The table lists the minimum optical phonon frequency and mean nearest-neighbour distance of 18 crystals that contain tellurium, calculated with rev-vdW-DF2 in VASP. Mean atomic masses are taken from the chemical formula rather than from the calculations.

| crystal | mean atomic mass (u) | min. optical phonon at Γ (cm⁻¹) | mean nearest-neighbour distance (Å) |
|---|---|---|---|
| WTeS (R3m) | 114.5 | 150.64 | 2.53 |
| Mg2Sc2Te2S3 (P-3m1) | 54.4 | -36.31 | 2.56 |
| Ge4TeSe2S (Pm) | 76.0 | 32.11 | 2.56 |
| Al2TeSe (P-6m2) | 65.1 | 20.63 | 2.56 |
| W2Te2SeS (P3m1) | 122.3 | 23.20 | 2.58 |
| WMoTeSe3 (P3m1) | 107.4 | 24.94 | 2.58 |
| WTeSe (P-3m1) | 130.1 | 22.73 | 2.62 |
| WMoTe3S (P3m1) | 115.8 | 26.06 | 2.64 |
| ZnTe (R-3m) | 96.5 | 25.21 | 2.67 |
| WMoTe3Se (P3m1) | 123.6 | 24.27 | 2.68 |
| ReWTe4 (P-6m2) | 146.7 | 23.38 | 2.72 |
| MoTe2 (R3m) | 117.0 | 116.54 | 2.73 |
| WMoTe4 (Pmma) | 131.7 | 23.80 | 2.73 |
| WMoTe4 (P-6m2) | 131.7 | 23.69 | 2.73 |
| MgTe (R-3m) | 76.0 | 59.98 | 2.80 |
| Pb4TeSeS2 (Pmm2) | 137.4 | -54.55 | 2.83 |
| ZnSnTe2 (P4mm) | 109.8 | 34.46 | 2.84 |
| Bi2Te2Se (R3m) | 150.4 | 40.65 | 3.04 |

Knowing the mean nearest-neighbour distance of a crystal in this set gives little indication of its minimum optical phonon frequency. WTeS has the highest minimum optical phonon frequency in the table, at 150.64 cm⁻¹, while Pb4TeSeS2 has the lowest, at -54.55 cm⁻¹. Negative frequencies in the table stand for imaginary modes. Where one appears, the structure is unstable as given.